## Table of cobalt vacancies with defect formation energy, maximum atomic spin moment and density of states near the Fermi level

Here are 16 cobalt vacancies with their defect formation energy, maximum atomic spin moment and density of states near the Fermi level. These values come from PBE calculations run in VASP.

```
crystal    crystal structure                                                                  defect  defect formation energy (eV)  max. spin moment of an atom (μB)  DOS within 0.4 eV of the Fermi level (states/eV per atom)
Al2CoRh               P4/mmm                                            Co vacancy, cell of 31 atoms                           1.1                              0.06                                                      0.349
LiCo2O4                 P2/m                              Co vacancy (site 1 of 2), cell of 27 atoms                           3.8                              0.72                                                      0.518
FeCoB2                Pmn2_1                                            Co vacancy, cell of 31 atoms                           1.7                              1.36                                                      0.655
LuMnCoSi2              I-4m2                                            Co vacancy, cell of 24 atoms                           2.3                              2.10                                                      0.732
Fe6Co5Ni                Pmmm                              Co vacancy (site 2 of 3), cell of 23 atoms                           1.5                              2.81                                                      0.829
AlFe2Co               P4/mmm                                            Co vacancy, cell of 31 atoms                           1.6                              2.44                                                      0.865
FeCoNiPt              P4/mmm                                            Co vacancy, cell of 31 atoms                           1.8                              2.96                                                      0.887
TaCo6Mo               P4/mmm                    Co vacancy (next to 8 Co and 4 Mo), cell of 31 atoms                           2.1                              0.45                                                      0.943
Fe2Co3Pt3              P-4m2              Co vacancy (next to 4 Co, 4 Fe and 4 Pt), cell of 31 atoms                           1.6                              3.01                                                      0.952
Zr2Co21B6              Fm-3m                             Co vacancy (12-fold site), cell of 28 atoms                           1.2                              1.29                                                      1.010
CoNiCu                  P3m1                                            Co vacancy, cell of 26 atoms                           1.4                              1.71                                                      1.094
FeCo4                 I4/mmm                    Co vacancy (next to 8 Co and 4 Fe), cell of 24 atoms                           1.8                              2.60                                                      1.126
FeCo                    R-3m                                            Co vacancy, cell of 31 atoms                           1.9                              2.58                                                      1.160
TiCo6Mo                P-6m2                              Co vacancy (site 1 of 2), cell of 23 atoms                           1.9                              0.53                                                      1.175
CoIr                    R-3m  Co vacancy, −1.5% biaxial strain in the (0001) plane, cell of 31 atoms                           1.7                              1.54                                                      1.419
Co2Ir                   Immm   Co vacancy, +4.5% biaxial strain in the (010) plane, cell of 23 atoms                           1.6                              1.56                                                      1.591
```

The defect formation energy ranges from 1.1 eV for the Co vacancy in Al2CoRh up to 3.8 eV for the Co vacancy in LiCo2O4. In this table I can't see any clear relation between maximum atomic spin moment and defect formation energy.